### Volume per atom and density of selected crystals that contain carbon

For 15 crystals that contain carbon, the volume per atom and density given below were computed with VASP 6.6.1 at the r2SCAN level. The mean atomic mass is not a computed quantity but follows directly from the chemical formula.

```
crystal,volume per atom (Å³),density (g/cm³),mean atomic mass (u)
TaW2C3 (Amm2),10.8,14.98,97.4
TaWC2 (P-6m2),11.0,14.72,97.2
Hf3CN2 (P-3m1),11.8,13.47,95.9
Ta2Nb4C3 (P-3m1),14.1,10.04,85.5
Ta2NbC3 (P-62m),12.2,11.17,81.8
LuYRu6C4 (P6/mmm),12.4,10.21,76.5
Mo6BC3 (Amm2),11.1,9.28,62.3
Ta2Nb3V2C7 (R3m),10.6,9.25,59.0
Zr2CS (P6_3/mmc),15.5,6.06,56.6
Ti2Nb4C3 (P-3m1),14.0,6.66,55.9
Zr2CN (C2/m),12.6,6.88,52.1
Zr4Al3C6 (P6_3/mmc),12.3,5.36,39.8
Si3GeC2 (P3m1),13.1,3.84,30.2
Si5C (I-4m2),16.5,2.56,25.4
Li6SeC (P-6m2),13.1,2.09,16.6
```

Crystals with a higher density tend to have a smaller volume per atom. This tendency is not without exceptions. Although Ta2Nb4C3 has the higher density (10.04 g/cm³ against 5.36 g/cm³ for Zr4Al3C6), its volume per atom of 14.1 Å³ is larger than that of Zr4Al3C6, 12.3 Å³. Density depends on both mean atomic mass and volume per atom. In the case of Ta2Nb4C3 and Zr4Al3C6, the larger volume per atom of Ta2Nb4C3 is more than offset by its mean atomic mass of 85.5 u, compared with 39.8 u for Zr4Al3C6, so that Ta2Nb4C3 is the denser of the two. Similarly, Hf3CN2 and Ta2Nb3V2C7 depart from the trend: although the density of Hf3CN2 is higher (13.47 g/cm³ compared with 9.25 g/cm³), its volume per atom is larger (11.8 Å³ versus 10.6 Å³). The higher density of Hf3CN2 relative to Ta2Nb3V2C7, despite its larger volume per atom, follows from the mean atomic mass: 95.9 u for Hf3CN2 against 59.0 u for Ta2Nb3V2C7. Of all entries, Si5C shows the largest volume per atom, 16.5 Å³, whereas the volume per atom of Ta2Nb3V2C7, 10.6 Å³, is the smallest.